## Computed bulk modulus and product of resistivity and mean free path of crystals of two elements

The values in the table were obtained from PBE calculations in VASP and cover the bulk modulus and product of resistivity and mean free path of 11 crystals of two elements.

| crystal | structure | bulk modulus (GPa) | resistivity × mean free path (×10⁻¹⁶ Ω m²) |
|---|---|---|---|
| Co3Tc | Cu3Au type | 253.16 | 5.43 |
| ScIr3 | Cu3Au type | 246.02 | 6.25 |
| TiMo2 | I4/mmm | 194.67 | 7.70 |
| MgPd3 | Cu3Au type | 130.34 | 8.30 |
| CoAg | P4/nmm | 118.45 | 8.46 |
| Mg3Al | Cu3Au type | 44.67 | 8.62 |
| CrW3 | Fm-3m | 288.16 | 9.11 |
| InPt3 | Cu3Au type | 197.00 | 9.80 |
| TaRh3 | Cu3Au type | 263.82 | 9.92 |
| MnPd | P4/mmm | 133.86 | 10.90 |
| InTe | rock salt | 40.12 | 12.22 |

No clear connection between the bulk modulus and the product of resistivity and mean free path was found in this set.